### Results for crystals of two elements: bulk modulus and volume per atom

The table lists the bulk modulus and volume per atom of 16 crystals of two elements. All values were calculated with PBEsol in VASP.

```
crystal,structure,bulk modulus (GPa),volume per atom (Å³)
Ir3Ru,Cu3Au type,381.4,13.882
WMo3,P2/m,291.5,15.451
CdPt7,Fm-3m,259.6,15.336
LuB6,Pm-3m,178.2,9.557
SrIr2,cubic Laves,168.1,18.638
Nb3Cd,Pm-3n,168.0,17.909
OsSe2,Pnnm,162.9,18.271
NbAg3,Fm-3m,150.6,16.776
Al5W,P6_322,133.3,15.155
LiCu2,P6/mmm,87.2,12.223
NbAl12,Im-3,87.2,16.969
AlS,rock salt,78.2,16.863
InBi,R-3m,50.0,28.457
GeO2,P1,31.3,19.546
Cs2Te3,Cmc2_1,15.0,42.594
Cs2S3,Cmc2_1,13.1,33.117
```

In most pairs of crystals, the one with the higher bulk modulus has the smaller volume per atom. SrIr2 is an exception. Its bulk modulus is higher than that of LiCu2, 168.1 GPa against 87.2 GPa. Yet its volume per atom is larger, 18.638 Å³ against 12.223 Å³. Ir3Ru has the highest bulk modulus in the table, at 381.4 GPa. Cs2S3 has the lowest, at 13.1 GPa.